## Crystals that contain tin compared by density, mean nearest-neighbour distance and density of states near the Fermi level

For 10 crystals that contain tin, we calculated density, mean nearest-neighbour distance and density of states near the Fermi level with r2SCAN, using VASP 6.6.1. The results are given in the following table.

| crystal | density (g/cm³) | mean nearest-neighbour distance (Å) | DOS within 0.2 eV of the Fermi level (states/eV per atom) |
|---|---|---|---|
| Nb3Ru3Si2GeSn (Pm) | 8.04 | 2.4736 | 0.50 |
| Sn6CO (P312) | 7.06 | 2.4424 | 0.43 |
| Ga5GeSn2 (P3m1) | 5.70 | 2.6144 | 0.40 |
| CdCu2SnO4 (I4mm) | 6.88 | 2.0475 | 0.38 |
| Ti4AlSnC2 (P-6m2) | 5.21 | 2.3214 | 0.34 |
| Li2InSn (Heusler) | 5.30 | 2.9300 | 0.25 |
| Si2Sn (P-3m1) | 3.98 | 2.4616 | 0.22 |
| SiSn (C2/c) | 4.54 | 2.4897 | 0.20 |
| Ge5Sn2C (R3m) | 5.64 | 2.3523 | 0.07 |
| Si7Sn (P3m1) | 3.01 | 2.3834 | 0.06 |

No clear connection between the density of states near the Fermi level and the mean nearest-neighbour distance can be seen in these data. Among these crystals, Li2InSn has the largest mean nearest-neighbour distance (2.9300 Å), while CdCu2SnO4 has the smallest (2.0475 Å).